The table below lists the transverse speed of sound, minimum optical phonon frequency and lattice parameter a of 10 crystals of space group R32, calculated with MACE-MPA-0+D3(BJ) in MACE 0.3.16.

```
crystal  transverse speed of sound (km/s)  min. optical phonon at Γ (cm⁻¹)  a (Å)
AlInSe3                              1.92                            49.26   6.67
AlGaSe3                              2.20                            53.52   6.43
YInO3                                3.05                           127.36   5.66
MgHfO3                               3.28                           137.12   5.28
LuScO3                               3.40                           146.96   5.47
AlInO3                               3.89                           150.71   5.20
YAlO3                                4.07                           129.34   5.35
MgGeO3                               4.48                           206.94   5.03
ScAl5N6                              5.47                           132.18   5.78
MgSiO3                               5.71                           213.18   4.87
```

MgSiO3 has the highest transverse speed of sound in the table, 5.71 km/s, and AlInSe3 the lowest, 1.92 km/s. On the whole, the minimum optical phonon frequency tends to be higher where the transverse speed of sound is higher. ScAl5N6 and AlInO3 go against this. The transverse speed of sound of ScAl5N6 is higher (5.47 km/s against 3.89 km/s), but its minimum optical phonon frequency is lower than that of AlInO3 (132.18 cm⁻¹ against 150.71 cm⁻¹). Of YAlO3 and MgHfO3, YAlO3 has the higher transverse speed of sound, 4.07 km/s to 3.28 km/s, and still its minimum optical phonon frequency (129.34 cm⁻¹) is lower than that of MgHfO3 (137.12 cm⁻¹). So this pair breaks the tendency too.